The densities of states near the Fermi level of 16 crystals of space group P-62m in this table come from LAK calculations in VASP 6.6.1. All geometries come from an earlier relaxation with r2SCAN. Mean atomic masses come from the formulas, not from the calculations.

```
crystal	DOS within 0.2 eV of the Fermi level (states/eV per atom)	mean atomic mass (u)
Pd3Pt3Si2Ge	0.180	114.81
Pt2Ge	0.196	154.26
Hf3Cu4Ge2	0.296	103.88
Cu2Ge	0.297	66.57
Ni2Ge	0.309	63.34
In5AgTe3	0.323	118.31
Hf3Cu4As2	0.324	104.39
CuRhAs	0.384	80.46
TaC	0.481	96.48
CoRhAs	0.524	78.92
Ti2Ge	0.534	56.12
MnRhAs	0.577	77.59
YInPt	0.637	132.94
YGaPt	0.649	117.90
YMgPt	0.692	102.76
Zr6FeTe2	0.743	95.38
```

The density of states near the Fermi level does not follow the mean atomic mass in any clear way here.